## Computed maximum atomic spin moment and maximum gap near the Fermi level for a set of point defects in crystals that contain oxygen

For each of the 10 point defects in crystals that contain oxygen below, the maximum atomic spin moment and maximum gap near the Fermi level were calculated with SCAN, using VASP. The crystal structures were relaxed beforehand with PBE.

| crystal | crystal structure | defect | max. spin moment of an atom (μB) | max. gap near the Fermi level (eV) |
|---|---|---|---|---|
| Sc2FeBiO6 | R3 | Bi interstitial, cell of 41 atoms | 4.0 | 0.57 |
| BaSr2Ti2SnO9 | P3m1 | Ti-on-Sr antisite (site 1 of 2), cell of 30 atoms | 0.9 | 2.14 |
| ZrO2 | P4_2/nmc | Nb-doped, cell of 24 atoms | 0.8 | 3.22 |
| ZrCd2O4 | spinel | Zr vacancy, cell of 27 atoms | 0.7 | 1.47 |
| NbAlO4 | Cmmm | Al vacancy, +2% biaxial strain in the (001) plane, cell of 23 atoms | 0.5 | 1.46 |
| Mg4SiSnO8 | P2/m | Mg vacancy (5-fold site), cell of 27 atoms | 0.5 | 3.11 |
| MgSiO3 | C2/m | Ga-doped, cell of 30 atoms | 0.4 | 2.69 |
| ScGaO3 | R-3 | Sn-doped, cell of 40 atoms | 0.3 | 2.74 |
| Zr3HfO8 | I-42m | 16.7% Bi | 0.2 | 3.33 |
| SiO2 | P4_12_12 | 25% Ga | 0.2 | 5.22 |

Crystals with a larger maximum atomic spin moment generally have a smaller maximum gap near the Fermi level, though not without exception. The tendency does not hold for Nb-doped ZrO2 and Ga-doped MgSiO3. Although Nb-doped ZrO2 has a larger maximum atomic spin moment (0.8 μB, against 0.4 μB for Ga-doped MgSiO3), its maximum gap near the Fermi level of 3.22 eV is larger than the 2.69 eV of Ga-doped MgSiO3. SiO2 with 25% Ga has the largest maximum gap near the Fermi level in the table, at 5.22 eV, while the Bi interstitial in Sc2FeBiO6 has the smallest, at 0.57 eV. Averaged over the 3 crystals that contain silicon, the maximum gap near the Fermi level is 3.67 eV, compared with 2.13 eV for the others.